## Volume per atom and net spin moment per atom calculated for crystals of space group R-3m

The following table contains volume per atom and net spin moment per atom for 6 crystals of space group R-3m. The values were calculated with VASP at the PBE+U level. No calculation is required for the mean atomic mass, which is determined by the formula.

| crystal | volume per atom (Å³) | net moment per atom (μB) | mean atomic mass (u) |
|---|---|---|---|
| Li3Co3RuO8 | 9.2 | 0.13 | 28.45 |
| CaCr3CoO8 | 12.6 | 0.54 | 29.46 |
| Na2CaCo2F8 | 15.2 | 0.46 | 27.38 |
| Eu2Zn3Ga2Cu12 | 15.3 | 0.76 | 73.79 |
| Gd2Zn2Cu5 | 16.6 | 1.67 | 84.78 |
| Cs2CoAgF6 | 17.7 | 0.00 | 54.66 |

- Of all entries, the volume per atom is largest for Cs2CoAgF6 (17.7 Å³) and smallest for Li3Co3RuO8 (9.2 Å³).
- Where the volume per atom is larger, the mean atomic mass is, as a rule, higher too.
- An exception is formed by Na2CaCo2F8 and Li3Co3RuO8: the volume per atom of Na2CaCo2F8 (15.2 Å³) is larger than that of Li3Co3RuO8 (9.2 Å³), yet its mean atomic mass (27.38 u) is lower than that of Li3Co3RuO8 (28.45 u).
- Although Na2CaCo2F8 and Eu2Zn3Ga2Cu12 have almost equal volumes per atom, 15.2 Å³ and 15.3 Å³, their mean atomic masses are clearly different, at 27.38 u and 73.79 u.